The table below lists the longitudinal speed of sound, Debye temperature, volume per atom and shear modulus of 10 crystals that contain carbon. All values were calculated with PET-OMat-S in UPET.

```
crystal       structure  longitudinal speed of sound (km/s)  elastic Debye temperature (K)  volume per atom (Å³)  shear modulus (GPa)
Ge3C               P2/m                                 4.9                            367                 18.09                 45.0
ZrSi2C3           I-4m2                                 7.9                            554                 12.38                 60.1
Si7C                 Pm                                 8.6                            646                 17.48                 64.0
GeC         zinc blende                                 7.8                            706                 12.19                142.1
Hf6C5              C2/m                                 5.7                            478                 13.71                150.6
Zr2Hf3C5           C2/m                                 6.6                            564                 12.74                162.3
TaNbWC3            P3m1                                 6.6                            542                 11.05                163.5
Zr2Hf4C5N            Cm                                 6.6                            567                 12.57                171.7
Hf2TaNbWC5           Cm                                 6.4                            545                 11.55                175.2
NbWMoC3            Amm2                                 7.6                            659                 10.89                203.3
```

Crystals with a larger volume per atom mostly have a lower shear modulus, though this is a tendency and not a strict rule. Hf6C5 and ZrSi2C3 go against this trend. Hf6C5 has the larger volume per atom of the two (13.71 Å³ against 12.38 Å³), yet its shear modulus (150.6 GPa) is higher than that of ZrSi2C3 (60.1 GPa). Likewise, Zr2Hf3C5 has a larger volume per atom than GeC (12.74 Å³ and 12.19 Å³), but its shear modulus is higher than that of GeC: 162.3 GPa for Zr2Hf3C5 compared with 142.1 GPa for GeC. Averaged over the 3 crystals that contain niobium, the volume per atom is 11.16 Å³. For the remaining crystals the mean is 14.17 Å³. ZrSi2C3 and GeC have nearly the same volume per atom (12.38 Å³ and 12.19 Å³) but clearly different shear moduli: 60.1 GPa and 142.1 GPa.